**Calculated density, maximum zone-centre phonon frequency without LO shift, elastic constant C13 and mean nearest-neighbour distance for crystals that contain titanium**

Below are calculated values of the density, maximum zone-centre phonon frequency without LO shift, elastic constant C13 and mean nearest-neighbour distance for 13 crystals that contain titanium. The method throughout was MACE-MPA-0, run in MACE.

```
crystal,structure,density (g/cm³),"max. phonon at Γ, no LO shift (cm⁻¹)",C13 (GPa),mean nearest-neighbour distance (Å)
Sr2TiSnO6,P4/mmm,5.588,747,86,2.15
Sr2TiBiO6,P4/mmm,6.072,702,58,2.17
Ti2AlCuO6,R3,4.631,674,107,1.91
Ti4TaC5,I4/mmm,6.917,642,119,2.16
Hf2Ti2VN5,I4/mmm,9.107,629,144,2.08
HfTi2CN2,P3m1,8.239,582,166,2.17
Ti2CrN3,P-3m1,5.771,543,159,2.08
ZrTi2NbN4,R3m,6.594,539,206,2.18
RbTiCuN2,P-4m2,4.360,472,24,2.21
Ba2TiMoS6,P-3m1,4.381,345,20,2.63
TiCu,NiAs type,5.554,276,78,2.49
TiMo3,R-3m,8.782,260,199,2.73
TiFePd6,P4/mmm,10.242,214,136,2.77
```

Of the crystals listed, ZrTi2NbN4 has the highest elastic constant C13, at 206 GPa, whilst Ba2TiMoS6 has the lowest, at 20 GPa. There is a general tendency in the table for a higher elastic constant C13 to go with a higher density, although it does not hold for every pair. Compare ZrTi2NbN4 and TiFePd6. Although ZrTi2NbN4 has the higher elastic constant C13 (206 GPa, with 136 GPa for TiFePd6), its density is lower, at 6.594 g/cm³ against 10.242 g/cm³. Another pair that goes against the trend is Ti2AlCuO6 and Sr2TiBiO6. The elastic constant C13 of Ti2AlCuO6 is higher (107 GPa vs 58 GPa), but its density of 4.631 g/cm³ is lower than the 6.072 g/cm³ of Sr2TiBiO6. Averaged over the 3 crystals that contain copper, the elastic constant C13 is 70 GPa. For the remainder the average is 129 GPa.